# Volume per atom and density, crystals that contain ruthenium

15 crystals that contain ruthenium. Columns: volume per atom and density. Values calculated with PBE, run in VASP. The mean atomic mass needs no calculation and is given from the formula.

| crystal | structure | volume per atom (Å³) | density (g/cm³) | mean atomic mass (u) |
|---|---|---|---|---|
| Na4IrRuO6 | C2 | 11.599 | 5.741 | 40 |
| Sr2RuSnO6 | P4/mmm | 13.218 | 6.169 | 49 |
| CoPdRu2Si8 | P4mm | 14.800 | 5.537 | 49 |
| CoPtRu2Si8 | P4mm | 14.824 | 6.356 | 57 |
| Cu3AgRu2S6 | C2/m | 19.746 | 4.857 | 58 |
| Ni2Ru2Si3Ge | Pm | 13.297 | 7.437 | 60 |
| Ir2RuWO8 | Pmmm | 11.082 | 9.956 | 66 |
| Mn3Ru3Ge2 | Amm2 | 13.398 | 9.501 | 77 |
| FeRu | Cmmm | 13.210 | 9.863 | 78 |
| TiNbRu2 | Heusler | 15.297 | 9.306 | 86 |
| CoRu7 | Cmmm | 13.911 | 11.436 | 96 |
| CuAgIrRu | P3m1 | 14.619 | 13.196 | 116 |
| Hf2NiRu | Cmmm | 16.617 | 12.909 | 129 |
| CdAu2Ru2Ge | P-6m2 | 16.477 | 13.120 | 130 |
| TaRu | CsCl type | 15.985 | 14.648 | 141 |

Range of density: from 4.857 g/cm³ for Cu3AgRu2S6 to 14.648 g/cm³ for TaRu. Crystals with a higher mean atomic mass mostly have a higher density as well. Exception: TiNbRu2 has the higher mean atomic mass (86 u vs 66 u for Ir2RuWO8), but its density is lower (9.306 g/cm³ vs 9.956 g/cm³). TiNbRu2 is the less dense of the two even though its atoms are heavier. The reason is space: the volume per atom is 15.297 Å³ for TiNbRu2, against 11.082 Å³ for Ir2RuWO8.